# Table of mean nearest-neighbour distance, band gap and density for crystals of three elements

Mean nearest-neighbour distance, band gap and density of 8 crystals of three elements, from PBE+D3 calculations in CP2K 2026.2.

| crystal | mean nearest-neighbour distance (Å) | band gap (eV) | density (g/cm³) |
|---|---|---|---|
| GaIn2Sb3 (C222) | 2.7554 | 0.0 | 5.45 |
| Ga3InP4 (Amm2) | 2.3989 | 0.9 | 4.23 |
| Sr2HgBi2 (Ibam) | 3.1642 | 0.0 | 7.29 |
| InB6Sb7 (Fmm2) | 2.1954 | 0.0 | 5.10 |
| MgSiN2 (I-42d) | 1.8457 | 3.7 | 3.11 |
| Ga3InAs4 (Amm2) | 2.5022 | 0.0 | 5.21 |
| Ga3InN4 (Amm2) | 1.9887 | 0.7 | 6.19 |
| GaInP2 (P3m1) | 2.4265 | 0.5 | 4.39 |

Mostly, a crystal with a larger band gap has a smaller mean nearest-neighbour distance. Against the trend, GaInP2 has a larger band gap than InB6Sb7, 0.5 eV against 0.0 eV, while its mean nearest-neighbour distance of 2.4265 Å is larger than the 2.1954 Å of InB6Sb7. Going down the group in Ga3InN4 0.7 eV, Ga3InP4 0.9 eV, Ga3InAs4 0.0 eV, band gap changes without a steady direction.